**Calculated mean nearest-neighbour distance and electronic permittivity of crystals of space group Cmcm**

The table below lists the calculated mean nearest-neighbour distance and electronic permittivity of 18 crystals of space group Cmcm. All values were obtained with PBE in VASP.

```
crystal	mean nearest-neighbour distance (Å)	electronic relative permittivity
NaBF4	1.57	1.748
NaClO4	1.62	2.168
LiClO4	1.56	2.284
KTaO3	2.04	2.728
Li4GeO4	1.86	2.962
NaMgVO4	1.84	3.368
CsCu2Br3	2.68	3.496
LiMgVO4	1.81	3.566
Li4GeS2O2	2.02	3.794
MgHfO3	2.07	4.276
TlCl	3.00	4.306
CsAuSe	2.86	4.311
SrSnO3	2.20	4.357
Li4GeS4	2.32	4.435
BiAsO4	1.82	4.518
K2AgP	2.92	6.450
CaBi2O4	2.37	7.157
K2AgSb	3.16	7.342
```

The highest electronic permittivity in the table belongs to K2AgSb (7.342), and the lowest belongs to NaBF4 (1.748). As a rule, though not without exceptions, a larger mean nearest-neighbour distance goes along with a higher electronic permittivity in this set.

An exception is CsCu2Br3: its mean nearest-neighbour distance is larger than that of BiAsO4 (2.68 Å against 1.82 Å), yet its electronic permittivity is lower (3.496 against 4.518). Another case that runs against the trend involves KTaO3 and LiMgVO4. Although the mean nearest-neighbour distance of KTaO3 is larger (2.04 Å versus 1.81 Å), its electronic permittivity (2.728) is lower than that of LiMgVO4 (3.566). For the 3 crystals that contain sodium, the mean electronic permittivity comes to 2.428, against 4.399 for all others.